Crystals of the NiAs type: lattice parameter a and transverse speed of sound

Values of lattice parameter a and transverse speed of sound for 8 crystals of the NiAs type. They were calculated in SevenNet with SevenNet-0.

```
crystal  a (Å)  transverse speed of sound (km/s)
RhTe      4.08                             1.583
CoCu      2.49                             2.384
WN        2.86                             2.875
FePd      2.75                             2.215
NiTe      4.03                             1.183
ScTe      4.11                             2.063
PdTe      4.15                             0.865
GaAs      3.76                             0.942
```

Lattice parameter a ranges from 2.49 Å for CoCu to 4.15 Å for PdTe. There is a tendency here. Crystals with a higher transverse speed of sound usually have a smaller lattice parameter a. Compare ScTe with GaAs. ScTe has the higher transverse speed of sound (2.063 km/s against 0.942 km/s), but its lattice parameter a is larger (4.11 Å against 3.76 Å). Crystals that contain tellurium number 4. On average their lattice parameter a is 4.09 Å. For the remaining crystals it is 2.96 Å.